Crystals of three elements: density, volume per atom and Poisson's ratio

Here we look at 6 crystals of three elements. Their density, volume per atom and Poisson's ratio were calculated with RPBE, using the unnamed plane-wave code, and are given in the table.

| crystal | density (g/cm³) | volume per atom (Å³) | Poisson's ratio |
|---|---|---|---|
| CdHg2Te3 (P3m1) | 6.465 | 38.37 | 0.31 |
| Mg3GaP (Pm-3m) | 2.400 | 24.03 | 0.30 |
| CdHg2S3 (P3m1) | 6.085 | 27.74 | 0.34 |
| Mg3GaN (Pm-3m) | 3.173 | 16.40 | 0.21 |
| CdHg2Se3 (P3m1) | 6.548 | 31.72 | 0.33 |
| Mg3GaC (Pm-3m) | 2.900 | 17.71 | 0.23 |

Most of the time, the crystals whose Poisson's ratio is higher are also the ones whose volume per atom is larger. This does not hold for CdHg2S3 and CdHg2Te3, though: the Poisson's ratio of CdHg2S3 is higher (0.34 compared with 0.31), yet its volume per atom is smaller than that of CdHg2Te3 (27.74 Å³ compared with 38.37 Å³). Of all the crystals in the table, CdHg2S3 has the highest Poisson's ratio (0.34) and Mg3GaN the lowest (0.21).